# Calculated mean nearest-neighbour distance and elastic constant C12 for crystals with the half-Heusler structure that contain silicon

Listed below are 9 crystals with the half-Heusler structure that contain silicon with their mean nearest-neighbour distance and elastic constant C12, all calculated in MACE with MACE-MPA-0.

```
crystal,mean nearest-neighbour distance (Å),C12 (GPa)
CoNiSi,2.3351,134
VCoSi,2.3690,146
FeSiAs,2.3903,100
NiIrSi,2.4075,201
CoMoSi,2.4076,181
NiPdSi,2.4295,128
NiSiGe,2.4355,97
IrMoSi,2.5391,225
TiVSi,2.5715,104
```

TiVSi has the largest mean nearest-neighbour distance in the table (2.5715 Å). The smallest belongs to CoNiSi (2.3351 Å). The mean nearest-neighbour distance and the elastic constant C12 vary here without a clear connection.